Computed lattice parameter c, density of states near the Fermi level and mean nearest-neighbour distance across crystals of space group P-6m2 that contain hydrogen

The table covers 6 crystals of space group P-6m2 that contain hydrogen. Each row gives lattice parameter c, density of states near the Fermi level and mean nearest-neighbour distance as calculated with LDA, using GPAW 26.7.0.

\begin{tabular}{lrrr}
\hline
crystal & c (Å) & DOS within 0.2 eV of the Fermi level (states/eV per atom) & mean nearest-neighbour distance (Å) \\
\hline
CaGeH4 & 4.72 & 0.095 & 2.16 \\
Zn2PH & 4.59 & 0.083 & 2.26 \\
CaSnH4 & 4.94 & 0.090 & 2.27 \\
CaPbH4 & 5.12 & 0.060 & 2.27 \\
CaScGeH & 4.18 & 0.140 & 2.34 \\
CaYGeH & 4.38 & 0.128 & 2.45 \\
\hline
\end{tabular}

Of all the crystals here, CaPbH4 comes out with the largest lattice parameter c (5.12 Å), while CaScGeH has the smallest (4.18 Å). The lattice parameter c and the density of states near the Fermi level mostly run against each other. A larger lattice parameter c usually comes with a lower density of states near the Fermi level. CaGeH4 and Zn2PH go against this: CaGeH4 has the larger lattice parameter c (4.72 Å against 4.59 Å), yet its density of states near the Fermi level is higher, 0.095 states/eV per atom against 0.083 states/eV per atom. Take CaGeH4 4.72 Å, CaSnH4 4.94 Å, CaPbH4 5.12 Å: one element moves down its group, and each step raises the lattice parameter c. Averaged over the crystals that contain germanium, 3 in all, the lattice parameter c is 4.43 Å. For the rest it is 4.88 Å.